**Crystals of four elements: density and elastic constant C11**

The density and elastic constant C11 given here for 16 crystals of four elements were obtained by calculation, using rigid-ion Morse as implemented in LAMMPS 22 Jul 2025.

```
crystal	density (g/cm³)	C11 (GPa)
BaFe2SnO6 (P4/mmm)	6.5	207.99
Ba4Zr3SnO12 (P4/mmm)	6.4	351.01
BaFe2SnO6 (R3)	6.3	279.11
Ba2TiSiO6 (Fm-3m)	6.2	167.54
Ba2ZrTiO6 (P4/mmm)	6.1	310.64
TiNi2SnO6 (R3)	5.8	317.50
Sr2ZrSnO6 (P4/m)	5.8	250.56
Ba2SrTi3O9 (P-3m1)	5.7	311.14
MgZnGe2O6 (R3)	5.6	383.36
Sr3Ti2SnO9 (P4/mmm)	5.5	265.44
BaSrTiO4 (I4mm)	5.5	163.82
Sr3ZrTiO7 (I4mm)	5.0	279.29
BaCaTiO4 (I4mm)	4.9	172.01
Ti2MnZnO6 (R3)	4.8	310.72
SrCaTi2O6 (Fm-3m)	4.5	270.97
MgTi2CoO6 (R3)	4.3	319.85
```

There is no clear connection between the density and the elastic constant C11 among these crystals. The elastic constant C11 ranges from 163.82 GPa for BaSrTiO4 to 383.36 GPa for MgZnGe2O6.